### Calculated Debye temperature, minimum direct gap, Poisson's ratio and shear modulus for crystals that contain nitrogen

Here are 16 crystals that contain nitrogen with their Debye temperature, minimum direct gap, Poisson's ratio and shear modulus. Every value comes from a PBE calculation in the unnamed code.

```
crystal     structure  elastic Debye temperature (K)  minimum direct gap (eV)  Poisson's ratio  shear modulus (GPa)
V3Bi3N8            Pm                         244.33                    0.779            0.282                22.41
ScIn5N6          Pmm2                         376.33                    0.230            0.325                49.32
YInB2N4            Cm                         381.04                    0.706            0.328                32.50
Zr2N2O         I4/mmm                         391.52                    1.921            0.379                38.98
AlGaIn4N6          Cm                         450.24                    0.363            0.292                66.11
ScAlIn2N4          Cm                         459.79                    1.140            0.317                58.30
Ga5In3N8         P3m1                         487.01                    0.313            0.279                75.97
Ti2N2O         I4/mmm                         511.82                    1.028            0.380                44.35
Si2PbN4         I-42d                         519.13                    0.985            0.294                80.64
Ga3In2N5         R-3m                         524.11                    0.720            0.281                94.72
GaN          P6_3/mmc                         535.97                    1.151            0.255                80.45
Zn4SiGe3N8         P1                         551.68                    1.836            0.284                77.52
GaAlN2             Cm                         724.83                    2.757            0.247               111.36
Sc4AlInN6        C2/m                         744.55                    1.144            0.232               127.59
Ga3AlN4          C2/m                         752.97                    1.383            0.223               150.05
YSc4AlN6         C2/m                         792.04                    0.699            0.213               134.33
```

Crystals with a higher Poisson's ratio tend to have a lower shear modulus, though not in every case. Compare ScIn5N6 and V3Bi3N8. The Poisson's ratio of ScIn5N6 is higher (0.325 against 0.282), but its shear modulus is higher (49.32 GPa against 22.41 GPa). The mean Poisson's ratio is 0.254 for the 6 crystals that contain aluminium and 0.309 for all the others. The highest Poisson's ratio belongs to Ti2N2O, at 0.380, and the lowest Poisson's ratio to YSc4AlN6, at 0.213.